### Computed band gaps for crystals with the zinc-blende structure

The table lists the band gaps of 11 crystals with the zinc-blende structure, calculated with HSE06 in VASP 6.6.1. The structures used here are those obtained from an earlier relaxation with PBEsol. Unlike the other columns, the mean atomic mass is determined by the formula alone.

```
crystal  mean atomic mass (u)  band gap (eV)
HgTe                    164.1           0.00
RuGe                     86.8           0.72
BP                       20.9           1.96
AlP                      29.0           2.29
ZnO                      40.7           2.37
LaAs                    106.9           2.00
TiC                      29.9           1.10
NbP                      61.9           0.00
AgI                     117.4           2.48
GaP                      50.3           2.27
ZrC                      51.6           1.14
```

Within this set, the mean atomic mass shows no consistent dependence on the band gap. For BP 1.96 eV, AlP 2.29 eV, GaP 2.27 eV, the band gap shows no steady trend as the varying element descends its group.